### Calculated density, band gap, lattice parameter c and mean nearest-neighbour distance for crystals of space group P2

The table below holds density, band gap, lattice parameter c and mean nearest-neighbour distance for 6 crystals of space group P2. All values were calculated with r2SCAN+D3(BJ) using VASP 6.6.1.

| crystal | density (g/cm³) | band gap (eV) | c (Å) | mean nearest-neighbour distance (Å) |
|---|---|---|---|---|
| ZrTiCl8 | 2.7 | 2.75 | 6.19 | 2.323 |
| HfSnCl8 | 3.6 | 2.94 | 6.29 | 2.377 |
| Hg4TeSO8 | 7.2 | 1.50 | 8.53 | 1.817 |
| ZrHf2TiSe8 | 6.4 | 0.39 | 6.42 | 2.613 |
| ZrHfBr8 | 4.7 | 3.15 | 6.69 | 2.537 |
| ZrHfCl8 | 3.4 | 4.00 | 6.30 | 2.380 |

No clear relation between mean nearest-neighbour distance and density in this table. The largest mean nearest-neighbour distance belongs to ZrHf2TiSe8 (2.613 Å) and the smallest to Hg4TeSO8 (1.817 Å).